**Crystals of space group Pm that contain oxygen compared by band gaps**

For 10 crystals of space group Pm that contain oxygen, the table gives band gaps. The values come from PBEsol calculations that I run in SIESTA 5.4.2. The structures come from an earlier relaxation with r2SCAN, not with the method used here. The column with the mean atomic mass needs no calculation beyond the formula.

\begin{tabular}{lrr}
\hline
crystal & band gap (eV) & mean atomic mass (u) \\
\hline
TiV3O8 & 0.00 & 27.39 \\
TaNbP2O10 & 1.79 & 35.41 \\
ZrHfSi2O8 & 4.13 & 37.82 \\
Nb2SbAsO10 & 0.00 & 38.75 \\
ZrHfTi2O8 & 2.87 & 41.12 \\
ZrHfGe2O8 & 3.69 & 45.25 \\
Nb2BiSbO10 & 0.00 & 48.32 \\
HfTi2WO8 & 0.00 & 48.84 \\
ZrHfTa2O8 & 0.00 & 63.30 \\
ZrTi2Pb3O9 & 2.03 & 63.50 \\
\hline
\end{tabular}

Here the mean atomic mass and the band gap seem unrelated, at least in any way the table makes clear. Of the crystals in the table, 5 contain zirconium. Their mean band gap is 2.54 eV, against 0.36 eV for the others.

The band gaps here come from PBEsol, which usually underestimates them compared with measurement.